For 15 crystals of space group R3, the table gives the longitudinal speed of sound, shear modulus and density obtained from PET-OMat-S calculations in UPET 0.3.1.

| crystal | longitudinal speed of sound (km/s) | shear modulus (GPa) | density (g/cm³) |
|---|---|---|---|
| MgCdGePbO6 | 5.57 | 62 | 7.04 |
| Al2FeRuO6 | 7.61 | 89 | 5.16 |
| ScGaBi2O6 | 4.51 | 44 | 7.85 |
| Al4CoPt3 | 5.01 | 75 | 10.99 |
| Mg2ZrVS6 | 5.80 | 27 | 3.19 |
| Co3PtSi3Ge | 5.60 | 68 | 9.00 |
| Mg2NbAlS6 | 5.15 | 20 | 2.92 |
| Ti2FeNiO6 | 7.21 | 62 | 4.78 |
| BaTiFe2O6 | 6.30 | 56 | 5.29 |
| Y3Au3Se5S | 2.71 | 11 | 6.50 |
| Pt4Bi5P3 | 3.57 | 37 | 11.95 |
| TaWMoN3 | 6.69 | 176 | 13.24 |
| TiCo2SnO6 | 6.39 | 59 | 5.65 |
| Ti3Nb3SnSb | 4.87 | 36 | 7.48 |
| In6NiCu2Ag3Au3 | 3.14 | 15 | 9.91 |

Crystals with a higher shear modulus mostly have a higher longitudinal speed of sound as well. The tendency does not hold for Al4CoPt3 and BaTiFe2O6. Of the two, Al4CoPt3 has the higher shear modulus (75 GPa against 56 GPa), while its longitudinal speed of sound is lower: 5.01 km/s against 6.30 km/s. Likewise, ScGaBi2O6 has a higher shear modulus than Mg2ZrVS6 (44 GPa and 27 GPa, respectively), but the longitudinal speed of sound of ScGaBi2O6 is lower, at 4.51 km/s against 5.80 km/s. Averaged over the 3 crystals that contain iron, the longitudinal speed of sound comes to 7.04 km/s. For the others the mean is 4.92 km/s. At 7.61 km/s, the longitudinal speed of sound of Al2FeRuO6 is the highest in the set. That of Y3Au3Se5S, 2.71 km/s, is the lowest.